### Calculated density of states near the Fermi level, volume per atom and formation energy for crystals of space group R3

The table lists 11 crystals of space group R3 with their density of states near the Fermi level, volume per atom and formation energy, calculated with PBEsol in GPAW.

```
crystal     DOS within 0.2 eV of the Fermi level (states/eV per atom)  volume per atom (Å³)  formation energy (eV/atom)
VAl2BiO6                                                         0.53                10.314                     -2.2871
FeCo3Si4                                                         0.63                10.709                     -0.6748
Co3NiSi4                                                         0.39                10.745                     -0.6699
LaFe2RuO6                                                        0.51                11.268                     -1.6584
Co3PtSi4                                                         0.43                11.549                     -0.5962
Al4NiCu3                                                         0.25                12.928                     -0.2929
Ru3MoGe4                                                         0.73                14.313                     -0.2733
Nb3V3GaGe                                                        1.57                15.012                     -0.2437
Ta3V3GaGe                                                        1.50                15.132                     -0.1898
Nb3AlCuMo3                                                       1.03                15.565                     -0.0498
Li2WGeTe6                                                        0.62                25.686                     -0.1691
```

Among these crystals, VAl2BiO6 has the smallest volume per atom, 10.314 Å³, while that of Li2WGeTe6 is largest, 25.686 Å³. A larger volume per atom tends to go with a higher formation energy in this table. The tendency does not hold for LaFe2RuO6 and FeCo3Si4. Although LaFe2RuO6 has the larger volume per atom, 11.268 Å³ compared with 10.709 Å³, its formation energy of -1.6584 eV/atom is lower than the -0.6748 eV/atom of FeCo3Si4. The 4 crystals that contain germanium have a mean volume per atom of 17.536 Å³, the others one of 11.868 Å³.